Computed mean nearest-neighbour distance, work function and surface energy of films with (10-11) faces

The table lists the mean nearest-neighbour distance, work function and surface energy of 7 films with (10-11) faces, which we calculate with PBEsol in GPAW.

| crystal | crystal structure | film | mean nearest-neighbour distance (Å) | work function (eV) | surface energy (J/m²) |
|---|---|---|---|---|---|
| Al(10-11) | R-3m | 17.5 Å | 2.599 | 4.21 | 0.7 |
| Ge(10-11) | P6_3/mmc | 9.3 Å | 2.791 | 4.39 | 0.5 |
| AlB2(10-11) | P6/mmm | 18.3 Å | 1.916 | 4.41 | 1.7 |
| SiC2(10-11) | P-3m1 | 11.9 Å | 1.619 | 4.47 | 2.1 |
| GeP3(10-11) | R-3m | 10.3 Å | 2.284 | 4.49 | 0.6 |
| PtTe(10-11) | R-3m | 10.1 Å | 2.567 | 4.83 | 0.9 |
| Te(10-11) | P3_121 | 14.8 Å | 2.808 | 5.22 | 0.6 |

Of all entries, Te(10-11) has the largest mean nearest-neighbour distance, at 2.808 Å, and SiC2(10-11) has the smallest, at 1.619 Å. Crystals with a higher surface energy mostly have a smaller mean nearest-neighbour distance. One exception involves Al(10-11) and GeP3(10-11). The surface energy of Al(10-11) is higher (0.7 J/m² against 0.6 J/m²), but its mean nearest-neighbour distance is larger (2.599 Å against 2.284 Å).